For 9 crystals of space group Pa-3, the density, formation energy and volume per atom were calculated with PET-MAD-S 1.6, using UPET 0.3.1, and the results are collected in the table.

```
crystal  density (g/cm³)  formation energy (eV/atom)  volume per atom (Å³)
IrS2                 9.1                       -0.44                  15.6
OsS2                 9.4                       -0.53                  15.0
CdP2                 4.5                        0.16                  21.5
ZnSe2                5.9                       -0.44                  20.8
HgSe2                7.6                       -0.10                  26.1
PdSe2                7.1                       -0.29                  20.5
PdAs2                7.7                       -0.34                  18.5
PtBi2               13.1                       -0.27                  25.8
AlSb                 4.6                       -0.13                  27.0
```

The formation energy and the volume per atom move mostly in the same direction: a higher formation energy usually goes with a larger volume per atom. CdP2 and AlSb go against this tendency: CdP2 has the higher formation energy (0.16 eV/atom against -0.13 eV/atom), yet its volume per atom is smaller, 21.5 Å³ against 27.0 Å³. The highest formation energy in this set belongs to CdP2 (0.16 eV/atom) and the lowest to OsS2 (-0.53 eV/atom).